**Comparing crystals of space group I-42m by maximum zone-centre phonon frequency without LO shift and formation energy**

Using MACE and MACE-MPA-0, we calculated the maximum zone-centre phonon frequency without LO shift and formation energy for 15 crystals of space group I-42m, and the table shows the results.

```json
[
  {"crystal": "Zr2HfSnO8", "max. phonon at Γ, no LO shift (cm⁻¹)": 695.7, "formation energy (eV/atom)": -3.09},
  {"crystal": "ZnAu2SnS4", "max. phonon at Γ, no LO shift (cm⁻¹)": 278.7, "formation energy (eV/atom)": -0.24},
  {"crystal": "BaTiAl2O6", "max. phonon at Γ, no LO shift (cm⁻¹)": 754.8, "formation energy (eV/atom)": -2.81},
  {"crystal": "KYSn2O6", "max. phonon at Γ, no LO shift (cm⁻¹)": 703.0, "formation energy (eV/atom)": -2.19},
  {"crystal": "CaZr2PbO6", "max. phonon at Γ, no LO shift (cm⁻¹)": 762.9, "formation energy (eV/atom)": -2.96},
  {"crystal": "LaYTi2O6", "max. phonon at Γ, no LO shift (cm⁻¹)": 586.1, "formation energy (eV/atom)": -3.32},
  {"crystal": "In2CdGeAs4", "max. phonon at Γ, no LO shift (cm⁻¹)": 227.3, "formation energy (eV/atom)": -0.17},
  {"crystal": "ZnBeSi2As4", "max. phonon at Γ, no LO shift (cm⁻¹)": 496.3, "formation energy (eV/atom)": -0.19},
  {"crystal": "SrMgTi2O6", "max. phonon at Γ, no LO shift (cm⁻¹)": 797.3, "formation energy (eV/atom)": -3.07},
  {"crystal": "ScAl2BiO6", "max. phonon at Γ, no LO shift (cm⁻¹)": 751.3, "formation energy (eV/atom)": -2.70},
  {"crystal": "Al4AsP3", "max. phonon at Γ, no LO shift (cm⁻¹)": 409.3, "formation energy (eV/atom)": -0.60},
  {"crystal": "In2CdGeP4", "max. phonon at Γ, no LO shift (cm⁻¹)": 323.3, "formation energy (eV/atom)": -0.16},
  {"crystal": "NaLaPb2O6", "max. phonon at Γ, no LO shift (cm⁻¹)": 635.0, "formation energy (eV/atom)": -1.71},
  {"crystal": "BaRu2PbO6", "max. phonon at Γ, no LO shift (cm⁻¹)": 538.6, "formation energy (eV/atom)": -1.46},
  {"crystal": "BaCaHf2O6", "max. phonon at Γ, no LO shift (cm⁻¹)": 771.1, "formation energy (eV/atom)": -3.50}
]
```

Of all the crystals here, SrMgTi2O6 has the highest maximum zone-centre phonon frequency without LO shift (797.3 cm⁻¹) and In2CdGeAs4 the lowest (227.3 cm⁻¹). Crystals with a higher maximum zone-centre phonon frequency without LO shift tend to have a lower formation energy, though not in every case.

Not every crystal fits. BaTiAl2O6 has a maximum zone-centre phonon frequency without LO shift of 754.8 cm⁻¹ and LaYTi2O6 one of 586.1 cm⁻¹, so the maximum zone-centre phonon frequency without LO shift of BaTiAl2O6 is higher. Yet the formation energy of BaTiAl2O6 is higher: −2.81 eV/atom against −3.32 eV/atom. The comparison of CaZr2PbO6 with Zr2HfSnO8 also goes against the trend. The maximum zone-centre phonon frequency without LO shift of CaZr2PbO6 is higher (762.9 cm⁻¹ versus 695.7 cm⁻¹), while its formation energy (−2.96 eV/atom) is higher than that of Zr2HfSnO8 (−3.09 eV/atom).